## Data on crystals that contain ruthenium: maximum atomic spin moment and density of states near the Fermi level

The maximum atomic spin moment and density of states near the Fermi level of the 9 crystals that contain ruthenium in the following table are calculated values, obtained with LDA as implemented in VASP. Before these calculations, all structures were relaxed with PBEsol. The mean atomic mass is fixed by the formula of each crystal and is therefore not a calculated quantity.

\begin{tabular}{lrrrr}
\hline
crystal & structure & mean atomic mass (u) & max. spin moment of an atom (μB) & DOS within 0.2 eV of the Fermi level (states/eV per atom) \\
\hline
GaRu2 & P6\_3/mmc & 90.62 & 0.7 & 1.4 \\
ZrMn2Ru4Mo & R-3m & 87.67 & 3.2 & 0.8 \\
Ni6PtRu & Pmm2 & 81.04 & 0.6 & 1.9 \\
FeRuBi2O6 & R3 & 67.09 & 3.4 & 0.8 \\
ScRuBi2O6 & R3 & 66.00 & 0.7 & 0.5 \\
LaRu2BiO6 & R32 & 64.60 & 0.6 & 0.7 \\
Ce2AlRuO6 & P4/mmm & 50.43 & 0.8 & 1.4 \\
Co3RuSi4 & R3 & 48.78 & 0.1 & 0.7 \\
SrRuO3 & P4/mbm & 47.34 & 1.0 & 0.7 \\
\hline
\end{tabular}

Within this set, knowing the mean atomic mass of a crystal says little about its maximum atomic spin moment. Calculations of this kind do not show whether all of these crystals can actually be made, and some of them exist only on paper.